### Results for crystals that contain indium: Debye temperature and Young's modulus

For 8 crystals that contain indium, the Debye temperature and Young's modulus were calculated with PET-OMat-S, using UPET, and are collected in the table below.

| crystal | structure | elastic Debye temperature (K) | Young's modulus (GPa) |
|---|---|---|---|
| TiGa2InSb4 | Pmm2 | 150 | 28.43 |
| Ga3InHg2Se8 | C2 | 188 | 42.73 |
| In8Ge2Sb4SeS | Amm2 | 194 | 47.32 |
| AlIn3Au2 | Cmmm | 170 | 52.43 |
| Ga3InSb4 | I-42m | 223 | 60.70 |
| AlIn6Sb2As5 | Cm | 230 | 61.97 |
| Al5InAs3P3 | Cm | 398 | 100.76 |
| Sc4In3N7 | C2/m | 611 | 273.57 |

As a tendency, a higher Young's modulus goes with a higher Debye temperature. A few crystals may depart from it. An exception can be seen in AlIn3Au2 and Ga3InHg2Se8. With a Young's modulus of 52.43 GPa against 42.73 GPa, AlIn3Au2 has the higher Young's modulus, and still its Debye temperature is lower: 170 K against 188 K for Ga3InHg2Se8. The highest Debye temperature belongs to Sc4In3N7, at 611 K. The lowest Debye temperature belongs to TiGa2InSb4, at 150 K. If we take only the 4 crystals that contain antimony, the mean Debye temperature is 199 K. The crystals outside this group give a mean of 342 K.